This section treats 16 crystals that contain osmium. The table gives their mean nearest-neighbour distance, formation energy and density, each computed with PBE in VASP.

| crystal | structure | mean nearest-neighbour distance (Å) | formation energy (eV/atom) | density (g/cm³) |
|---|---|---|---|---|
| MgTaOs2C4 | P4mm | 1.765 | 0.492 | 10.940 |
| OsBC | P6_3mc | 1.811 | 0.503 | 13.262 |
| Li2VOsO6 | R3 | 1.914 | -1.789 | 5.945 |
| LiOsO3 | R-3c | 1.926 | -1.335 | 8.054 |
| FeNi2OsB4 | Pm | 1.992 | -0.225 | 9.885 |
| LiOsSi2O6 | Fm-3m | 2.051 | -0.662 | 5.181 |
| CaOsO3 | I4/mcm | 2.066 | -1.690 | 7.673 |
| LiOsPb2O6 | Fm-3m | 2.105 | -1.213 | 9.236 |
| Os2BSb | P2_1 | 2.250 | 0.379 | 13.050 |
| KOs2S6 | Fd-3m | 2.472 | -0.069 | 4.682 |
| Na2OsS4 | P-62m | 2.506 | -0.390 | 4.195 |
| YAlOs3Si | P6_3/mmc | 2.617 | -0.331 | 11.782 |
| Zn4GaInOs2 | R-3m | 2.643 | 0.370 | 11.221 |
| PdRuOs4 | Cmme | 2.664 | 0.590 | 18.029 |
| EuOs4Sb12 | Im-3 | 2.704 | -0.151 | 9.411 |
| CaOs4Sb12 | Im-3 | 2.705 | -0.114 | 8.960 |

The table shows a general tendency for the density to rise as the formation energy rises. Compare KOs2S6 with LiOsPb2O6. The formation energy of KOs2S6 is higher (-0.069 eV/atom against -1.213 eV/atom), while its density is lower (4.682 g/cm³ against 9.236 g/cm³). Likewise, Na2OsS4 reaches a higher formation energy than CaOsO3 (-0.390 eV/atom versus -1.690 eV/atom) and still has a lower density, with 4.195 g/cm³ against 7.673 g/cm³. The formation energy spans a range from -1.789 eV/atom for Li2VOsO6 to 0.590 eV/atom for PdRuOs4. If we separate the 5 crystals that contain oxygen from the rest, their mean formation energy is -1.338 eV/atom, against 0.096 eV/atom for the remainder.